# The density, mean nearest-neighbour distance and formation energy of crystals that contain copper

Here are 8 crystals that contain copper, each with its density, mean nearest-neighbour distance and formation energy. None of these numbers is measured. They come from PBEsol calculations that I ran in VASP.

| crystal | structure | density (g/cm³) | mean nearest-neighbour distance (Å) | formation energy (eV/atom) |
|---|---|---|---|---|
| NiCuSi2 | Pmn2_1 | 5.91 | 2.309 | −0.240 |
| AlNiCu2 | R-3m | 7.39 | 2.506 | −0.011 |
| Al6Cu2Ag | P2/m | 4.30 | 2.526 | 0.043 |
| Cu3Sn | Fm-3m | 9.24 | 2.623 | 0.037 |
| Ta7Cu6 | R-3m | 14.34 | 2.567 | 0.018 |
| ZnCu2GeTe4 | Ama2 | 6.04 | 2.555 | −0.099 |
| CaCu2SnSe4 | I-4 | 4.92 | 2.481 | −0.592 |
| InCoCuAg | P3m1 | 8.79 | 2.574 | 0.190 |

InCoCuAg has the highest formation energy here (0.190 eV/atom), while CaCu2SnSe4 sits at the other end with −0.592 eV/atom. I see a general tendency for the formation energy to be higher when the mean nearest-neighbour distance is larger. It is a tendency, not a law. The tendency does not hold for Ta7Cu6 compared with Al6Cu2Ag. Although the mean nearest-neighbour distance of Ta7Cu6 is larger (2.567 Å against 2.526 Å), its formation energy, 0.018 eV/atom, is lower than the 0.043 eV/atom of Al6Cu2Ag.